The table lists the calculated elastic constant C11, formation energy and elastic constant C12 of 8 crystals that contain lanthanum. All values were obtained with PBEsol in the unnamed plane-wave code.

| crystal | structure | C11 (GPa) | formation energy (eV/atom) | C12 (GPa) |
|---|---|---|---|---|
| LiLaIn6 | P4/mmm | 73.41 | -0.323 | 35.8 |
| La2Zr2O7 | Fd-3m | 279.01 | -3.568 | 114.5 |
| LaZnSi | P6_3/mmc | 181.79 | -0.665 | 44.9 |
| LaRuC | P4/nmm | 171.20 | -0.045 | 78.8 |
| LaPtSb | P-6m2 | 179.88 | -1.156 | 135.6 |
| La3ScN | Pm-3m | 105.63 | -0.526 | 38.6 |
| LaMg7 | P4/mmm | 76.22 | -0.034 | 8.2 |
| LaFe2As2 | I4/mmm | 246.10 | -0.735 | 87.5 |

Of the crystals listed, La2Zr2O7 has the highest elastic constant C11 (279.01 GPa) and LiLaIn6 the lowest elastic constant C11 (73.41 GPa). Where the formation energy is higher, the elastic constant C11 is mostly lower. One deviation from the trend is found when LaZnSi is compared with LaPtSb: with a higher formation energy (-0.665 eV/atom against -1.156 eV/atom), LaZnSi nevertheless has an elastic constant C11 that is higher (181.79 GPa against 179.88 GPa).